### Films with (110) faces: ionisation energy, electron affinity and minimum direct gap

The ionisation energy, electron affinity and minimum direct gap listed here for 18 films with (110) faces are calculated values (PBE, CP2K). Before the property calculations, each structure was relaxed with r2SCAN.

| crystal | crystal structure | film | ionisation energy (eV) | electron affinity (eV) | minimum direct gap (eV) |
|---|---|---|---|---|---|
| LiF(110) | rock salt | 12.9 Å | 7.137 | 0.96 | 6.18 |
| K2SiF6(110) | Fm-3m | 11.4 Å | 8.337 | 1.40 | 6.94 |
| Rb2SiF6(110) | Fm-3m | 9.2 Å | 8.072 | 1.52 | 6.55 |
| LaSO(110) | Cmce | 10.7 Å | 3.502 | 1.71 | 1.97 |
| RbBr(110) | rock salt | 12.4 Å | 5.371 | 1.72 | 3.66 |
| Rb2Se(110) | antifluorite | 11.5 Å | 3.288 | 1.74 | 1.62 |
| Li2SiO3(110) | Cmc2_1 | 4.6 Å | 6.595 | 2.46 | 4.29 |
| SiO2(110) | C222_1 | 4.4 Å | 8.339 | 2.79 | 5.55 |
| LiMgAs(110) | half-Heusler | 11.0 Å | 4.728 | 3.30 | 1.42 |
| Si3Ge(110) | Cmcm | 6.3 Å, H-capped | 4.838 | 3.32 | 1.57 |
| ZrCoBi(110) | half-Heusler | 8.8 Å | 4.050 | 3.79 | 0.29 |
| Ge(110) | diamond | 18.3 Å, H-capped | 4.243 | 3.82 | 0.69 |
| AgGaS2(110) | I-42d | 6.1 Å | 5.989 | 3.96 | 2.09 |
| GaCuS2(110) | I-42d | 11.3 Å | 5.329 | 3.99 | 1.34 |
| Al7Sb2As5(110) | – | 14 Å, Sb at the surface | 4.727 | 4.34 | 1.02 |
| InAgSe2(110) | I-42d | 8.6 Å | 5.652 | 4.50 | 1.15 |
| InAgS2(110) | I-42d | 8.4 Å | 5.836 | 4.54 | 1.30 |
| SiGeO4(110) | I4_1md | 8.6 Å | 8.668 | 5.66 | 3.01 |

The largest minimum direct gap belongs to K2SiF6(110), at 6.94 eV, and the smallest minimum direct gap to ZrCoBi(110), at 0.29 eV. Sorting by ionisation energy roughly sorts by minimum direct gap as well, with larger minimum direct gaps mostly among crystals of higher ionisation energy. Not every pair fits. Although the ionisation energy of InAgSe2(110) is higher than that of LaSO(110) (5.652 eV, 3.502 eV), its minimum direct gap, 1.15 eV, is smaller than the 1.97 eV of LaSO(110). A further exception is Al7Sb2As5(110) compared with Rb2Se(110). The ionisation energy of Al7Sb2As5(110) (4.727 eV) is higher than that of Rb2Se(110) (3.288 eV), but its minimum direct gap (1.02 eV) is smaller than that of Rb2Se(110) (1.62 eV). The 3 crystals that contain fluorine have a mean minimum direct gap of 6.56 eV, the others one of 2.06 eV.